# Listing of volume per atom and density for elemental crystals

Runs with PBE in VASP 6.6.1 give the volume per atom and density of 12 elemental crystals shown below. PBE usually gives volumes slightly larger than measured ones, and so densities slightly too low.

```
crystal  structure  volume per atom (Å³)  density (g/cm³)
Os          P4/mmm                    17            18.60
Ag            Immm                    18            10.01
Mn             fcc                    11             8.50
Cd            Cmcm                    23             8.08
Dy             hcp                    33             8.07
Te          P4_132                    36             5.93
Se            Pmmm                    29             4.57
Si           P-6m2                    19             2.49
Si           I2_13                    21             2.23
Cs        I4_1/amd                   123             1.80
Ca           P-43m                    50             1.32
N               P1                    29             0.80
```

The density is highest for Os, at 18.60 g/cm³, and lowest for N, at 0.80 g/cm³. Crystals with a larger volume per atom tend to have a lower density. Compare Dy with Si (I2_13): the volume per atom of Dy is larger at 33 Å³ (against 21 Å³), but its density of 8.07 g/cm³ is higher than the 2.23 g/cm³ of Si (I2_13). Dy is denser than Si (I2_13) even with a larger volume per atom, because its atoms are heavier on average (162 u against 28 u). Density divides mean atomic mass by volume per atom, and here the mass term wins.